### The formation energy, density of states near the Fermi level and bulk modulus of selected crystals of space group P6_3/mmc, as calculated

For 6 crystals of space group P6_3/mmc, we report the formation energy, density of states near the Fermi level and bulk modulus as obtained from calculations with PBEsol, run in VASP. The mean atomic mass in the table is not a result of the calculations but follows directly from the chemical formula.

| crystal | formation energy (eV/atom) | mean atomic mass (u) | DOS within 0.2 eV of the Fermi level (states/eV per atom) | bulk modulus (GPa) |
|---|---|---|---|---|
| NbMnC2 | -0.037 | 43 | 0.42 | 325.67 |
| V2InN | -0.746 | 58 | 0.77 | 172.21 |
| YGaAu | -0.852 | 119 | 0.45 | 98.36 |
| Hf2InN | -1.182 | 121 | 0.36 | 159.87 |
| NbPt3 | -0.676 | 170 | 0.64 | 284.40 |
| Pt2Bi3 | -0.222 | 203 | 0.48 | 107.31 |

Among the crystals listed, the highest density of states near the Fermi level belongs to V2InN (0.77 states/eV per atom) and the lowest density of states near the Fermi level to Hf2InN (0.36 states/eV per atom). There is no evident connection between the formation energy and the density of states near the Fermi level of the crystals listed here.